All values of substitution energy and distance to the site's neighbours in the table refer to 14 point defects in crystals that contain gallium and were computed with UPET 0.3.1 at the PET-OMat-S level.

```
crystal,crystal structure,defect,substitution energy (eV),mean distance to neighbours (Å)
GaSb,zinc blende,"Te-doped, cell of 32 atoms",-0.1,2.80
AlGa2As3,P3m1,"Te-doped, cell of 24 atoms",0.5,2.72
Li2AlGaO4,C2/m,"Si-doped, cell of 32 atoms",0.1,1.83
AlGaInN3,Cm,"Ge-doped, cell of 36 atoms",-0.4,1.92
GaAlAs2,P-4m2,"Sn-doped, cell of 32 atoms",0.8,2.65
LiGa2AgTe4,I-4,"K-doped, cell of 32 atoms",-0.6,3.19
Ga2InAsP2,P3m1,"Se-doped, cell of 24 atoms",-0.1,2.67
Al2Ga3N5,Cm,"Si-doped, cell of 30 atoms",0.9,1.80
AlGa4B3N8,Pmm2,"Si-doped, cell of 32 atoms",-1.4,1.76
ZnGaNO,Pca2_1,"P-doped, cell of 32 atoms",1.5,2.25
AlGaIn2O6,P-6m2,"Cd-doped, cell of 30 atoms",2.5,2.32
GaIn3O6,R3,"Si-doped, cell of 40 atoms",-1.8,1.88
Al3Ga2Sb5,C2,"Sn-doped, cell of 30 atoms",0.6,2.86
AlGa3As3P,Cm,"Zn-doped, cell of 32 atoms",0.8,2.44
```

The substitution energy ranges from -1.8 eV for Si-doped GaIn3O6 to 2.5 eV for Cd-doped AlGaIn2O6. The data do not reveal a clear dependence of the distance to the site's neighbours on the substitution energy.